# Table of elastic constant C33, Drude plasma energy and basal-plane product of resistivity and mean free path for crystals that contain platinum

Calculated values of elastic constant C33, Drude plasma energy and basal-plane product of resistivity and mean free path are given below for 20 crystals that contain platinum. All calculations were performed with PBEsol in VASP.

```
crystal,C33 (GPa),Drude plasma energy (eV),basal-plane product of resistivity and mean free path (×10⁻¹⁶ Ω m²)
PtRhRu2 (I4/mmm),506.98,8.878,3.92
PtRhIr2 (I4/mmm),518.96,8.629,3.94
Al4Pt (I4/mmm),210.13,7.403,7.74
Pt2Si (I4/mmm),258.88,7.215,17.38
PtPb (NiAs type),242.64,6.716,8.52
FeNiPt2 (P4/mmm),321.85,6.054,7.71
NbPtRu2 (P4/mmm),436.62,6.020,7.34
LiFePt2 (P4/mmm),185.13,5.997,8.81
CuPtIrRu (P4mm),365.32,5.892,6.76
Li2Pt (P6/mmm),263.32,5.833,25.33
TaAlPt2 (P4/mmm),275.79,5.830,8.21
NbCu2Pt (P4/mmm),193.42,5.476,5.69
Al3NiPtRh (P4mm),226.59,5.412,11.58
Ga3Pt2 (P-3m1),234.36,5.181,14.44
MgTiPt2 (P4/mmm),249.64,4.995,11.73
ZrPtRuSi2 (I-4m2),367.72,4.945,16.15
PtGeO2 (R-3m),440.48,4.545,10.70
CoPtO2 (R-3m),671.81,4.522,13.30
Ta2Al3Pt (R-3m),400.27,3.910,16.43
BaCdPt (P-6m2),51.30,3.743,20.87
```

Within this set, the elastic constant C33 and the basal-plane product of resistivity and mean free path vary without a clear connection. Values of basal-plane product of resistivity and mean free path of 6.76 ×10⁻¹⁶ Ω m² for CuPtIrRu and 16.15 ×10⁻¹⁶ Ω m² for ZrPtRuSi2 are found, despite nearly equal values of elastic constant C33 of 365.32 GPa and 367.72 GPa. Of the listed crystals, CoPtO2 has the highest elastic constant C33, at 671.81 GPa, and BaCdPt the lowest, at 51.30 GPa. Calculations of this kind leave open whether all of these crystals can be made, and some of them exist only on paper.